Results for germanium-doped crystals that contain selenium: maximum gap near the Fermi level and maximum atomic spin moment

Below are 6 germanium-doped crystals that contain selenium with their maximum gap near the Fermi level and maximum atomic spin moment, each calculated with r2SCAN using VASP.

```
crystal	crystal structure	defect	max. gap near the Fermi level (eV)	max. spin moment of an atom (μB)
MgSe	rock salt	Ge-doped, cell of 54 atoms	0.786	0.57
Na3AsSe3	R3c	Ge-doped, cell of 28 atoms	0.783	0.22
LaGaSe2O	Pca2_1	Ge-doped, cell of 40 atoms	0.975	0.18
MgAlInSe4	I-4	Ge-doped, cell of 56 atoms	1.575	0.17
ZnAlGaSe4	I-4	Ge-doped, cell of 35 atoms	1.336	0.16
Ga2CdSe4	I-4	Ge-doped, cell of 35 atoms	1.260	0.16
```

The maximum atomic spin moment and the maximum gap near the Fermi level tend to move in opposite directions, so a larger maximum atomic spin moment usually comes with a smaller maximum gap near the Fermi level. One exception is Ge-doped MgAlInSe4, with a maximum atomic spin moment of 0.17 μB and a maximum gap near the Fermi level of 1.575 eV, compared with Ge-doped Ga2CdSe4, with a maximum atomic spin moment of 0.16 μB and a maximum gap near the Fermi level of 1.260 eV. Its maximum atomic spin moment is larger, but its maximum gap near the Fermi level is larger. Averaged over the 3 crystals that contain gallium, the maximum atomic spin moment is 0.17 μB. For the rest of the table it is 0.32 μB.